**Crystals of space group R3m: calculated effective electron masses**

Using FLEUR MaX-R8.1 at the LDA (VWN) level, we calculated the effective electron masses of 10 crystals of space group R3m. The results are tabulated below. All structures were first relaxed with PBE+D3(BJ) and then used unchanged in the calculations. The calculations do not produce the mean atomic mass, which is determined by the formula of each crystal.

| crystal | mean atomic mass (u) | electron mass (mₑ) |
|---|---|---|
| Mg2PI | 52 | 0.174 |
| InSbSe3 | 95 | 0.218 |
| In2SeS | 85 | 0.087 |
| GaInS2 | 62 | 0.137 |
| WS2 | 83 | 0.513 |
| MoSe2 | 85 | 0.543 |
| Al2TeSe | 65 | 0.344 |
| Ga2SeS | 63 | 0.135 |
| GaInSeS | 74 | 0.102 |
| MoS2 | 53 | 0.596 |

The mean atomic mass does not appear to follow the effective electron mass in any consistent way here. In terms of effective electron mass, the extremes are MoS2 (0.596 mₑ) and In2SeS (0.087 mₑ). Averaged over the 4 crystals that contain indium, the effective electron mass is 0.136 mₑ. The remaining crystals average 0.384 mₑ.